The electron affinity, ionisation energy, band gap and mean nearest-neighbour distance of films with (11-20) faces that contain selenium

The table below lists the electron affinity, ionisation energy, band gap and mean nearest-neighbour distance of 9 films with (11-20) faces that contain selenium. I calculated all values with PBEsol in the unnamed code.

```
crystal           crystal structure   film  electron affinity (eV)  ionisation energy (eV)  band gap (eV)  mean nearest-neighbour distance (Å)
Zn2BeSe2S(11-20)               P3m1  3.8 Å                     3.1                     6.2           3.10                               2.1935
Zn4Se3S(11-20)                  R3m  3.9 Å                     3.3                     5.9           2.54                               2.3184
MgZn4SeS4(11-20)                R3m  5.8 Å                     3.5                     5.9           2.39                               2.2934
Zn5Se2S3(11-20)                 R3m  5.8 Å                     3.6                     6.0           2.46                               2.2923
ZnSe(11-20)                wurtzite  8.0 Å                     3.7                     5.9           2.16                               2.3860
BeCdHgSe3(11-20)               P3m1  4.1 Å                     3.9                     5.9           2.01                               2.3615
ZnCdSeS(11-20)                  R3m  6.0 Å                     4.0                     5.8           1.83                               2.3723
ZnHgSeS(11-20)                  R3m  4.1 Å                     4.0                     5.7           1.72                               2.3377
GeSnTeSe(11-20)                 R3m  8.4 Å                     4.1                     4.7           0.58                               2.6786
```

The mean nearest-neighbour distance and the electron affinity largely move in step: the larger the one, the larger the other, as a rule. The tendency does not hold for ZnSe(11-20) compared with ZnHgSeS(11-20). Although the mean nearest-neighbour distance of ZnSe(11-20) is larger (2.3860 Å against 2.3377 Å), its electron affinity, 3.7 eV, is smaller than the 4.0 eV of ZnHgSeS(11-20).

I found another exception in Zn4Se3S(11-20) and Zn5Se2S3(11-20). Although Zn4Se3S(11-20) has the larger mean nearest-neighbour distance of the two, 2.3184 Å versus 2.2923 Å, its electron affinity is smaller: 3.3 eV against 3.6 eV for Zn5Se2S3(11-20). For Zn4Se3S(11-20) and ZnHgSeS(11-20), the mean nearest-neighbour distances of 2.3184 Å and 2.3377 Å are practically the same, while the electron affinities of 3.3 eV and 4.0 eV differ clearly. The largest mean nearest-neighbour distance in the table belongs to GeSnTeSe(11-20), at 2.6786 Å, and the smallest to Zn2BeSe2S(11-20), at 2.1935 Å.